## Crystals of space group Pn-3m that contain oxygen compared by mean nearest-neighbour distance and band gap

VASP calculations at the PBEsol level gave the mean nearest-neighbour distance and band gap of the 14 crystals of space group Pn-3m that contain oxygen listed here.

| crystal | mean nearest-neighbour distance (Å) | band gap (eV) |
|---|---|---|
| Rb3LiO2 | 2.7889 | 1.1 |
| K3LiO2 | 2.6431 | 1.6 |
| Hg2O | 2.2291 | 0.0 |
| Cs3RbO2 | 3.0301 | 1.6 |
| LiCu3O2 | 2.1633 | 0.0 |
| KNa3O2 | 2.5121 | 1.5 |
| Au2O | 2.0295 | 0.0 |
| LiAg3O2 | 2.3944 | 0.0 |
| Na2O | 2.1676 | 0.6 |
| NaLi3O2 | 2.1296 | 3.8 |
| In2O | 2.1771 | 0.0 |
| Na3LiO2 | 2.3207 | 2.4 |
| Ag2O | 2.0367 | 0.0 |
| Li2O | 1.7946 | 2.7 |

The mean nearest-neighbour distance ranges from 1.7946 Å for Li2O to 3.0301 Å for Cs3RbO2. Band gap and mean nearest-neighbour distance show no clear relation in this table. In the series Na3LiO2 2.3207 Å, K3LiO2 2.6431 Å, Rb3LiO2 2.7889 Å, one element moves down its group, and the mean nearest-neighbour distance rises at each step.